For 6 crystals of space group P4/nmm that contain gold we collect here the basal-plane Drude plasma energy and lattice parameter c, obtained from calculations with PBEsol in the unnamed plane-wave code.

```
crystal,basal-plane Drude plasma energy (eV),c (Å)
GaAu,6.667,5.230
MgAu,7.917,5.700
TaAu,4.935,5.958
VAu,4.678,5.979
TiAu,4.427,6.014
ZrAu,4.748,6.296
```

Of the crystals in the table, MgAu has the highest basal-plane Drude plasma energy, at 7.917 eV, and TiAu the lowest, at 4.427 eV. There is a general tendency for the basal-plane Drude plasma energy to be lower where the lattice parameter c is larger. One exception is MgAu: its lattice parameter c of 5.700 Å is larger than that of GaAu (5.230 Å), but its basal-plane Drude plasma energy, 7.917 eV, is higher than the 6.667 eV of GaAu.